**The mean nearest-neighbour distance, maximum atomic spin moment and formation energy of crystals of four elements from calculation**

Each of the 10 crystals of four elements in the table has been treated with LDA in SIESTA 5.4.2, and the mean nearest-neighbour distance, maximum atomic spin moment and formation energy given there are the results of these calculations.

<table>
<tr><th>crystal</th><th>structure</th><th>mean nearest-neighbour distance (Å)</th><th>max. spin moment of an atom (μB)</th><th>formation energy (eV/atom)</th></tr>
<tr><td>FeCo2Ni2W3</td><td>Cmm2</td><td>2.52</td><td>1.652</td><td>-0.0003</td></tr>
<tr><td>Re4TeSe5S2</td><td>P3m1</td><td>2.51</td><td>0.000</td><td>-0.1070</td></tr>
<tr><td>CdCoIrSi</td><td>P4mm</td><td>2.47</td><td>0.000</td><td>-0.3454</td></tr>
<tr><td>CoNiCuIr</td><td>P3m1</td><td>2.44</td><td>1.621</td><td>0.1123</td></tr>
<tr><td>ReWSeS3</td><td>P3m1</td><td>2.41</td><td>0.000</td><td>-0.7289</td></tr>
<tr><td>BaCo2AsP</td><td>I4mm</td><td>2.41</td><td>0.000</td><td>-0.8134</td></tr>
<tr><td>CoRu3Si3Ge</td><td>Pm</td><td>2.37</td><td>0.171</td><td>-0.4784</td></tr>
<tr><td>Li2MnSnS4</td><td>I-42m</td><td>2.35</td><td>4.135</td><td>-0.9231</td></tr>
<tr><td>VMoSn2O8</td><td>Imm2</td><td>1.97</td><td>1.303</td><td>-2.1480</td></tr>
<tr><td>FeHgPd2O4</td><td>C2/m</td><td>1.93</td><td>1.518</td><td>-0.8738</td></tr>
</table>

No clear relation between maximum atomic spin moment and mean nearest-neighbour distance emerges from this table.